The table below lists the isotopically pure lattice thermal conductivity at 300 K, formation energy and maximum zone-centre phonon frequency without LO shift of 11 crystals that contain arsenic, all calculated with r2SCAN in the unnamed code.

```
crystal      structure  lattice thermal conductivity at 300 K, single isotopes (W/(m K))  formation energy (eV/atom)  max. phonon at Γ, no LO shift (cm⁻¹)
Ga2In2Sb3As       Pmm2                                                              11.9                      -0.247                                   225
Ga7Sb6As           R3m                                                              22.5                      -0.248                                   251
GaInSbAs        Pmc2_1                                                              12.9                      -0.271                                   228
AlIn5Sb3As3       P3m1                                                               9.0                      -0.297                                   345
In5Sb2As3         Imm2                                                              10.9                      -0.317                                   218
Ga2SbAs         Pmn2_1                                                              21.5                      -0.320                                   257
GaIn5AsP5         Pmm2                                                              24.4                      -0.383                                   343
Ga5SbAs3P          R3m                                                              23.4                      -0.388                                   356
Ga7As6P            R3m                                                              33.8                      -0.463                                   367
Al2Ga3As5          R3m                                                              36.6                      -0.528                                   385
Al3GaAsP3         Pmm2                                                              47.6                      -0.656                                   464
```

In the isotopically pure lattice thermal conductivity at 300 K column the two ends are Al3GaAsP3 and AlIn5Sb3As3: Al3GaAsP3 has the highest isotopically pure lattice thermal conductivity at 300 K with 47.6 W/(m K), and AlIn5Sb3As3 the lowest isotopically pure lattice thermal conductivity at 300 K with 9.0 W/(m K). Most crystals with a higher isotopically pure lattice thermal conductivity at 300 K show a lower formation energy, but this holds as a tendency rather than a rule. An example that breaks the trend is Ga7Sb6As, which has a higher isotopically pure lattice thermal conductivity at 300 K than In5Sb2As3 (22.5 W/(m K) and 10.9 W/(m K)) but a formation energy that is higher (-0.248 eV/atom and -0.317 eV/atom).